Young's modulus, bulk modulus, density and volume per atom of crystals that contain tellurium

The Young's modulus, bulk modulus, density and volume per atom of 6 crystals that contain tellurium were calculated with Stillinger-Weber in LAMMPS, and the results are collected in the following table.

```json
[
  {"crystal": "Zn2TeSe", "structure": "Pmn2_1", "Young's modulus (GPa)": 85, "bulk modulus (GPa)": 76.3, "density (g/cm³)": 5.47, "volume per atom (Å³)": 25.60},
  {"crystal": "Zn4Cd8Te4SeS7", "structure": "P1", "Young's modulus (GPa)": 80, "bulk modulus (GPa)": 61.2, "density (g/cm³)": 5.24, "volume per atom (Å³)": 26.08},
  {"crystal": "ZnCd3TeSe2S", "structure": "Pm", "Young's modulus (GPa)": 79, "bulk modulus (GPa)": 57.1, "density (g/cm³)": 5.51, "volume per atom (Å³)": 27.11},
  {"crystal": "Zn4Cd8Te4Se5S3", "structure": "P1", "Young's modulus (GPa)": 75, "bulk modulus (GPa)": 57.3, "density (g/cm³)": 5.52, "volume per atom (Å³)": 27.10},
  {"crystal": "Cd3HgTe3S", "structure": "Ima2", "Young's modulus (GPa)": 55, "bulk modulus (GPa)": 46.6, "density (g/cm³)": 6.28, "volume per atom (Å³)": 31.47},
  {"crystal": "Zn2CdHgTe4", "structure": "R3m", "Young's modulus (GPa)": 50, "bulk modulus (GPa)": 48.3, "density (g/cm³)": 6.40, "volume per atom (Å³)": 30.96}
]
```

The crystal ranked first in volume per atom is ranked last in bulk modulus, and the same reversal holds for every other position. The highest bulk modulus in the table belongs to Zn2TeSe (76.3 GPa), the lowest bulk modulus to Cd3HgTe3S (46.6 GPa).